**Calculated density and volume per atom of crystals of three elements**

For 11 crystals of three elements, we calculated the density and volume per atom with PBE, using VASP, and collect the results in the following table. Unlike the other columns, the mean atomic mass does not come from the calculations but simply from the formula.

```
crystal      structure  mean atomic mass (u)  density (g/cm³)  volume per atom (Å³)
YAuSn     half-Heusler                 134.9            8.792                 25.47
InCdSn2        Heusler                 116.2            7.179                 26.87
CdAgSb    half-Heusler                 114.0            7.595                 24.93
Ga4SbAs3           R3m                  78.2            5.125                 25.33
Ta3VS10           Pmm2                  65.3            4.904                 22.12
Zr8CN7           Fm-3m                  52.5            7.109                 12.26
W2SO9           P4/mmm                  45.3            5.759                 13.07
Al3CoNi2         P-3m1                  42.9            5.953                 11.96
Zr2Ti3N5          R-3m                  39.6            6.189                 10.63
Li5BiO           F-43m                  37.1            3.461                 17.80
SiGeO4              C2                  27.5            2.827                 16.12
```

- In most cases, a larger volume per atom goes together with a higher mean atomic mass.
- The trend does not hold for Li5BiO and Zr8CN7. Although Li5BiO has the larger volume per atom of the two (17.80 Å³ against 12.26 Å³), its mean atomic mass is lower than that of Zr8CN7 (37.1 u against 52.5 u).
- SiGeO4 and Al3CoNi2 are likewise an exception, since SiGeO4 has the larger volume per atom, 16.12 Å³ compared with 11.96 Å³, but a mean atomic mass that is lower: 27.5 u compared with 42.9 u.
- The largest volume per atom in the table belongs to InCdSn2, with 26.87 Å³, and the smallest volume per atom to Zr2Ti3N5, with 10.63 Å³.

It is common for PBE to overestimate volumes slightly, so that densities come out slightly low.